For this exercise we calculated the densities of states near the Fermi level of 10 crystals of space group C2/m that contain sulfur with r2SCAN, using GPAW, and collected the results in the table. The mean atomic mass is included for comparison. It is taken from the formula and does not depend on the calculations.

```
crystal,DOS within 0.2 eV of the Fermi level (states/eV per atom),mean atomic mass (u)
Hg4Te2SeS,0.5,146.07
Hg4SeS3,0.4,122.19
Au3BiS4,0.2,116.02
Cd4TeSeS2,0.1,90.04
Ag2SnPbS4,0.2,83.74
WCS,0.4,75.97
TiMo2S4,0.6,52.57
Sc6As2S,0.9,50.18
LiZr2S4,0.3,45.38
S,0.3,32.06
```

The density of states near the Fermi level is highest for Sc6As2S, at 0.9 states/eV per atom, and lowest for Cd4TeSeS2, at 0.1 states/eV per atom. For these crystals, the mean atomic mass and the density of states near the Fermi level appear to vary independently of each other.